### Crystals that contain caesium: volumes per atom

I calculated the volumes per atom of 9 crystals that contain caesium with r2SCAN, using VASP 6.6.1, and collected the results in the table below. The mean atomic mass follows from the chemical formula alone, so it is not a computed result.

| crystal | mean atomic mass (u) | volume per atom (Å³) |
|---|---|---|
| CsAl2 (cubic Laves) | 62.29 | 29.6 |
| CsPbCl3 (R32) | 89.29 | 36.1 |
| CsH (I4mm) | 66.96 | 32.5 |
| CsC (CsCl type) | 72.46 | 32.7 |
| CsPbBr3 (cubic perovskite) | 115.96 | 41.9 |
| CsBr (P6_3/mmc) | 106.41 | 60.7 |
| CsTi3 (P6_3/mmc) | 69.13 | 39.6 |
| CsPbCl3 (R-3m) | 89.29 | 36.2 |
| CsH (NiAs type) | 66.96 | 32.6 |

I find the largest volume per atom for CsBr (60.7 Å³) and the smallest volume per atom for CsAl2 (29.6 Å³). I see a tendency for crystals with a larger volume per atom to have a higher mean atomic mass too, with some exceptions. CsTi3 has a larger volume per atom than CsPbCl3 (R32) (39.6 Å³ against 36.1 Å³), yet its mean atomic mass is lower (69.13 u against 89.29 u).